### Table of band gap and density for crystals of three elements

The table below contains 7 crystals of three elements, together with their band gap and density as calculated in VASP with PW91+U. The mean atomic mass is not a result of the calculations, but follows directly from the formula.

| crystal | structure | mean atomic mass (u) | band gap (eV) | density (g/cm³) |
|---|---|---|---|---|
| TiSiO4 | Cmmm | 23 | 1.5 | 4.09 |
| Mg3NCl3 | Pm-3m | 28 | 2.3 | 2.69 |
| CaCuO2 | P4/mmm | 34 | 0.0 | 4.72 |
| Ni3NCl3 | Pm-3m | 42 | 0.0 | 5.25 |
| Zn3NCl3 | Pm-3m | 45 | 0.2 | 4.68 |
| KMnI3 | P6_3/mmc | 95 | 2.8 | 3.85 |
| CsMnI3 | P6_3/mmc | 114 | 3.1 | 4.35 |

The highest density in the table belongs to Ni3NCl3, at 5.25 g/cm³, and the lowest to Mg3NCl3, at 2.69 g/cm³. Crystals with a higher density tend to have a smaller band gap. An exception is found in CsMnI3 and Mg3NCl3: although the density of CsMnI3 is higher (4.35 g/cm³ against 2.69 g/cm³), its band gap is larger than that of Mg3NCl3 (3.1 eV against 2.3 eV).